### The gap between filled and empty levels and substitution energy of bismuth-doped crystals that contain phosphorus

The table lists the gap between filled and empty levels and substitution energy of 8 bismuth-doped crystals that contain phosphorus. The values were calculated with PBEsol in the unnamed plane-wave code.

```
crystal     crystal structure                             defect  gap between filled and empty levels (eV)  substitution energy (eV)
ZrTiP2Cl2                   –  Bi-doped, sheet, cell of 36 atoms                                     0.064                      2.87
InP               zinc blende         Bi-doped, cell of 32 atoms                                     0.392                      1.68
GaP               zinc blende         Bi-doped, cell of 32 atoms                                     1.059                      1.64
AlGa5As3P3                 Pm         Bi-doped, cell of 24 atoms                                     0.585                      1.51
Ga5As3P2                  R3m         Bi-doped, cell of 40 atoms                                     0.360                      1.41
Mg2Si2AsP3                 C2         Bi-doped, cell of 64 atoms                                     0.971                      1.29
MgSnAsP            I2_12_12_1         Bi-doped, cell of 32 atoms                                     0.000                      1.21
Cs4CdAsP                  R3m         Bi-doped, cell of 28 atoms                                     0.310                      0.57
```

The substitution energy does not follow the gap between filled and empty levels in any clear way here. The smallest gap between filled and empty levels is found for Bi-doped MgSnAsP, with 0.000 eV. The largest is found for Bi-doped GaP, with 1.059 eV. The defect energies assume neutral defects. Atoms are exchanged with the pure elements.